Gap between filled and empty levels and maximum atomic spin moment for a set of point defects in crystals that contain phosphorus

Calculated gap between filled and empty levels and maximum atomic spin moment are given for 7 point defects in crystals that contain phosphorus, using PBEsol+D3 as implemented in SIESTA 5.4.2. Prior to these calculations, the geometries were relaxed using r2SCAN.

```
crystal    crystal structure                                                   defect  gap between filled and empty levels (eV)  max. spin moment of an atom (μB)
Sr3P2O8                 R-3m                              P vacancy, cell of 51 atoms                                      0.86                             0.257
Mg2InPN4              Pmn2_1                               Ge-doped, cell of 64 atoms                                      0.00                             0.281
AlIn2As2P               Imm2                             In vacancy, cell of 29 atoms                                      0.00                             0.334
BPO4                     I-4                        B-on-P antisite, cell of 30 atoms                                      0.94                             0.426
SiP                        –  Si-on-P antisite (site 1 of 3), sheet, cell of 36 atoms                                      0.55                             0.576
CsSbP2O8                 P-3                              P vacancy, cell of 35 atoms                                      1.03                             0.582
MgSiP2O8                Amm2                P vacancy (site 1 of 2), cell of 23 atoms                                      0.00                             0.916
```

In this set, maximum atomic spin moment and gap between filled and empty levels appear unrelated.